Calculated density of states near the Fermi level, formation energy, density and volume per atom of crystals of space group P-6m2 that contain selenium

We calculated the density of states near the Fermi level, formation energy, density and volume per atom of 11 crystals of space group P-6m2 that contain selenium with LDA in GPAW 26.7.0, and the table summarizes the results. LDA usually gives volumes slightly smaller than measured, and so densities slightly too high.

```
crystal   DOS within 0.2 eV of the Fermi level (states/eV per atom)  formation energy (eV/atom)  density (g/cm³)  volume per atom (Å³)
YNbSe4                                                          1.1                      -0.930            5.990                  23.0
ReMoSe4                                                         0.5                      -0.429            8.723                  19.0
TaPbSe2                                                         0.4                      -0.705            9.842                  23.0
MgHgSe2                                                         0.1                      -0.633            6.220                  25.6
MgCuSe2                                                         0.4                      -0.554            4.870                  21.0
LuNbSe4                                                         1.0                      -0.927            7.204                  22.4
WSnSe2S2                                                        0.3                      -0.394            7.214                  20.1
TiTeSe                                                          0.6                      -0.800            6.265                  22.5
NbBiSe4                                                         0.8                      -0.363            7.372                  23.2
TaWSe2S2                                                        0.5                      -0.892            8.616                  18.9
ScNbSe4                                                         1.0                      -0.954            5.843                  21.5
```

Sorting the table by density does not bring the volume per atom into any recognizable order. It helps to keep one relation in mind: density equals mean atomic mass over volume per atom. For masses in u and volumes in Å³, the result times 1.6605 is the density in g/cm³.